**Volume per atom, elastic constant C12 and Young's modulus calculated for crystals of two elements**

Calculated values of the volume per atom, elastic constant C12 and Young's modulus are reported for 13 crystals of two elements. GPAW 26.7.0 was used throughout, with LDA as the method.

| crystal | structure | volume per atom (Å³) | C12 (GPa) | Young's modulus (GPa) |
|---|---|---|---|---|
| MoSi2 | P6_222 | 13.04 | 85 | 392 |
| NbW3 | P4/mmm | 15.69 | 234 | 348 |
| WO3 | ReO3 type | 13.33 | 52 | 348 |
| TaMo | CsCl type | 15.94 | 171 | 251 |
| RuGe | P2_13 | 13.80 | 170 | 237 |
| Nb7Au | Im-3m | 16.88 | 154 | 201 |
| ScRu | CsCl type | 15.39 | 113 | 160 |
| AlAs | Pa-3 | 20.48 | 47 | 113 |
| HfPt | CsCl type | 17.42 | 198 | 88 |
| SnSe2 | CdI2 type | 24.54 | 33 | 51 |
| NaGe2 | CdI2 type | 22.30 | 32 | 47 |
| CdSe | wurtzite | 26.99 | 50 | 44 |
| Cu2Se | antifluorite | 15.15 | 110 | 10 |

Of all entries, MoSi2 shows the highest Young's modulus (392 GPa) and Cu2Se the lowest (10 GPa). In most cases, the Young's modulus is lower where the volume per atom is larger. A deviation is observed for AlAs compared with Cu2Se. Its volume per atom is larger (20.48 Å³ against 15.15 Å³), but its Young's modulus (113 GPa) is higher than that of Cu2Se (10 GPa). Although NbW3 and ScRu have nearly equal values of the volume per atom, 15.69 Å³ and 15.39 Å³, the Young's modulus is 348 GPa for NbW3 and 160 GPa for ScRu. Averaged over the 3 crystals that contain selenium, the Young's modulus is 35 GPa. For the rest of the table, the average is 218 GPa.